The table below holds the maximum atomic spin moment, band gap and surface energy of 8 films with (001) faces that contain oxygen, obtained from r2SCAN calculations performed in the unnamed plane-wave code.

\begin{tabular}{lrrrrr}
\hline
crystal & crystal structure & film & max. spin moment of an atom (μB) & band gap (eV) & surface energy (J/m²) \\
\hline
Mg4VO5(001) & I4/m & 6.4 Å & 2.39 & 0.38 & 1.1 \\
Sr2CrO4(001) & I4/mmm & 6.3 Å & 1.64 & 0.00 & 0.7 \\
NbNiO4(001) & P2/c & 7.5 Å & 0.89 & 0.41 & 1.3 \\
Sr2VO4(001) & I4/mmm & 12.6 Å & 0.78 & 0.00 & 0.7 \\
CuWO4(001) & P2/c & 7.5 Å & 0.70 & 0.82 & 1.0 \\
Ba2CuP2O8(001) & C2/m & 13.2 Å & 0.69 & 1.40 & 0.4 \\
Zn2CuAs2O8(001) & P-1 & 18.8 Å & 0.69 & 1.58 & 0.4 \\
Nb2Cu3O8(001) & P-1 & 17.3 Å & 0.68 & 0.77 & 1.0 \\
\hline
\end{tabular}

The largest maximum atomic spin moment belongs to Mg4VO5(001) (2.39 μB), the smallest to Nb2Cu3O8(001) (0.68 μB). A larger maximum atomic spin moment mostly goes with a smaller band gap. The trend does not hold for Mg4VO5(001) and Sr2VO4(001). Although the maximum atomic spin moment of Mg4VO5(001) is larger (2.39 μB versus 0.78 μB), its band gap, 0.38 eV, is larger than that of Sr2VO4(001), 0.00 eV. CuWO4(001) and Zn2CuAs2O8(001) have nearly the same maximum atomic spin moment (0.70 μB and 0.69 μB) but clearly different band gaps (0.82 eV and 1.58 eV).